Table of minimum direct gaps for crystals of space group P-4m2

For 10 crystals of space group P-4m2, minimum direct gaps were calculated with LDA in GPAW and are given in the table. The crystal structures had been relaxed with r2SCAN beforehand. Mean atomic masses were taken from the formulas and were not a result of the calculations.

| crystal | mean atomic mass (u) | minimum direct gap (eV) |
|---|---|---|
| Si7Ge | 33.7 | 0.56 |
| Al3CuAs2Se2 | 56.5 | 0.78 |
| Ga2AsP | 61.3 | 0.92 |
| AlGaIn2P4 | 56.3 | 1.11 |
| CdZnS2 | 60.5 | 1.16 |
| MgCdTe2 | 98.0 | 1.20 |
| MgCdSe2 | 73.7 | 1.23 |
| MgCdS2 | 50.2 | 1.82 |
| YTaO4 | 55.6 | 2.73 |
| AlBN2 | 16.5 | 3.04 |

Of the crystals listed, AlBN2 had the largest minimum direct gap, 3.04 eV, and Si7Ge the smallest minimum direct gap, 0.56 eV. In this set, mean atomic mass and minimum direct gap appeared unrelated. The mean atomic mass was almost equal for AlGaIn2P4 and YTaO4, at 56.3 u and 55.6 u, while the minimum direct gap differed clearly, at 1.11 eV and 2.73 eV.